The mean nearest-neighbour distances given here for 7 crystals of space group I-4m2 were obtained by calculation, using PET-OMAD-S as implemented in UPET 0.3.1. The mean atomic mass depends only on the formula and is listed for reference, not as a calculated result.

| crystal | mean atomic mass (u) | mean nearest-neighbour distance (Å) |
|---|---|---|
| Hg3Te2Se | 156.0 | 2.749 |
| GaSb | 95.7 | 2.832 |
| Cu2AgCl3 | 56.9 | 2.332 |
| K3NaCu4Mo4N8 | 44.5 | 2.146 |
| GeSnO4 | 42.6 | 1.924 |
| La2Ti3ZnO10 | 40.4 | 1.974 |
| Al2BAsN2 | 28.0 | 1.901 |

There is a tendency, with some exceptions, for the mean nearest-neighbour distance to be larger in crystals where the mean atomic mass is higher. Compare Hg3Te2Se with GaSb. Although Hg3Te2Se has the higher mean atomic mass (156.0 u, against 95.7 u for GaSb), its mean nearest-neighbour distance of 2.749 Å is smaller than the 2.832 Å of GaSb.